# Band gaps in a set of crystals of space group Pmc2_1

What follows is a table of band gaps for 16 crystals of space group Pmc2_1, computed with r2SCAN+rVV10 in VASP. Structures came from an earlier relaxation with rev-vdW-DF2. Keep in mind that the mean atomic mass is simply worked out from the formula.

| crystal | mean atomic mass (u) | band gap (eV) |
|---|---|---|
| Sn2PI | 99 | 0.00 |
| Sn2AsI | 110 | 0.00 |
| Ge2TeSe | 88 | 0.50 |
| Pb2TeSe | 155 | 0.58 |
| Sn2TeSe | 111 | 0.61 |
| WMoTe3S | 116 | 0.72 |
| Sn2SeS | 87 | 0.75 |
| Ge2SeS | 64 | 1.06 |
| GeSnS2 | 64 | 1.10 |
| HfWO5 | 63 | 1.21 |
| ZrWO5 | 51 | 1.32 |
| GePbS2 | 86 | 1.35 |
| TiWO5 | 45 | 1.51 |
| WMoO6 | 47 | 1.63 |
| WSnO5 | 55 | 1.65 |
| WCl2O2 | 57 | 2.09 |

In general, a larger band gap goes with a lower mean atomic mass in this table. An exception shows up with WMoTe3S, whose band gap of 0.72 eV is larger than that of Sn2PI (0.00 eV). Its mean atomic mass, 116 u, is nonetheless higher than the 99 u of Sn2PI. The same thing happens with WCl2O2 and TiWO5. Although WCl2O2 has a larger band gap (2.09 eV vs. 1.51 eV), its mean atomic mass is higher, with 57 u for WCl2O2 against 45 u for TiWO5. Splitting the table, the 6 crystals that contain oxygen average 1.57 eV in band gap, and the others 0.67 eV.